**Data for crystals of three elements: calculated minimum direct gap and effective hole mass**

This table collects calculated minimum direct gap and effective hole mass for 10 crystals of three elements. The method throughout is PW91, and the program is VASP. Before these calculations, the structures had been relaxed with another method, r2SCAN. Unlike the other columns, the mean atomic mass was not calculated but simply taken from the formula.

| crystal | mean atomic mass (u) | minimum direct gap (eV) | hole mass (mₑ) |
|---|---|---|---|
| Hf2TiO6 (P-3m1) | 55.65 | 1.9 | 0.71 |
| Hf2SnO6 (P-3m1) | 63.52 | 3.2 | 0.98 |
| ZrHf2O6 (P-3m1) | 60.47 | 3.7 | 0.72 |
| TaAgO3 (Fd-3m) | 67.36 | 1.6 | 1.10 |
| BaCu2O2 (I4_1/amd) | 59.28 | 1.4 | 0.92 |
| LaScO3 (C2/m) | 46.37 | 3.2 | 1.68 |
| Y2AlN3 (C2/m) | 41.14 | 0.6 | 0.35 |
| Si3Sn9O16 (C222) | 50.31 | 1.3 | 1.73 |
| VAgO3 (Fd-3m) | 41.36 | 1.0 | 0.75 |
| Ge3Sn9O16 (C222) | 55.08 | 1.6 | 1.32 |

The effective hole mass does not follow the minimum direct gap in any clear way across the crystals listed.